Computed defect formation energy and maximum shift of a host atom for point defects in crystals that contain tellurium

For 12 point defects in crystals that contain tellurium, we calculated the defect formation energy and maximum shift of a host atom with MACE-MPA-0, using MACE 0.3.16. The results are collected in the table below.

| crystal | crystal structure | defect | defect formation energy (eV) | max. shift of a host atom (Å) |
|---|---|---|---|---|
| Sc2Te2Se | P-6m2 | Se-on-Te antisite, cell of 35 atoms | −0.37 | 0.5 |
| Cu3SbTe4 | I-42m | Cu-on-Sb antisite, cell of 40 atoms | 0.43 | 0.3 |
| GeSnTeSe | R3m | Te-on-Sn antisite, cell of 28 atoms | 1.24 | 0.2 |
| CdTe | zinc blende | Cd-on-Te antisite, cell of 32 atoms | 3.35 | 0.0 |
| BiSbTe3 | – | Te vacancy (next to 3 Bi and 3 Sb), sheet, cell of 19 atoms | 1.35 | 0.2 |
| Sb2Te3 | Immm | Te vacancy (site 1 of 4), cell of 29 atoms | 0.08 | 1.7 |
| SnTe2 | Fd-3m | Te vacancy, cell of 23 atoms | 0.03 | 0.3 |
| Na2Te | antifluorite | Li interstitial, cell of 25 atoms | −0.06 | 2.9 |
| LiInTe2 | I-42d | Te-on-In antisite, cell of 32 atoms | 1.89 | 0.2 |
| SnTe | rock salt | Sn vacancy, cell of 31 atoms | 0.64 | 0.0 |
| Ba2YInTe5 | Cmc2_1 | Ba vacancy (site 2 of 2), cell of 35 atoms | 4.77 | 0.1 |
| Sb2Te2Se | – | Sb vacancy (next to 3 Se and 3 Te), sheet, cell of 34 atoms | 1.01 | 0.4 |

Among these crystals, the Ba vacancy in Ba2YInTe5 has the highest defect formation energy, 4.77 eV, and the Se-on-Te antisite in Sc2Te2Se the lowest, −0.37 eV. Crystals with a higher defect formation energy tend to have a smaller maximum shift of a host atom, although the trend is not strict. An example that departs from the trend is the Te-on-In antisite in LiInTe2. Its defect formation energy of 1.89 eV lies above the 0.64 eV of the Sn vacancy in SnTe, yet its maximum shift of a host atom is larger: 0.2 Å against 0.0 Å. Only neutral defects are considered, and the pure elements serve as the source and sink for the exchanged atoms.